Ionisation energy and minimum direct gap of sheets that contain sulfur

The ionisation energy and minimum direct gap given here for 11 sheets that contain sulfur are results of PBE0@PBE calculations run in GPAW. Before these calculations, the structures were relaxed with PBE+D3(BJ).

| crystal | form | ionisation energy (eV) | minimum direct gap (eV) |
|---|---|---|---|
| GeSnS4 | 2 layers | 7.4 | 2.57 |
| ZrHf3S8 | single layer | 7.3 | 2.78 |
| HfS2 | 2 layers | 7.2 | 3.73 |
| ZrHf2S6 | 2 layers | 7.2 | 2.87 |
| InS | parallel, S over In | 6.9 | 2.78 |
| Ga2SeS | single layer | 6.9 | 3.92 |
| HfS3 | 2 layers | 6.8 | 2.74 |
| P2S3 | single layer | 6.6 | 3.98 |
| Hf2Se3S | 3 layers | 6.4 | 1.93 |
| WS2 | 2 layers | 5.9 | 3.03 |
| SbAsTe2S | 2 layers | 5.1 | 1.44 |

In this set, the minimum direct gap does not follow the ionisation energy in any clear way. Of all entries, P2S3 has the largest minimum direct gap (3.98 eV) and SbAsTe2S the smallest minimum direct gap (1.44 eV).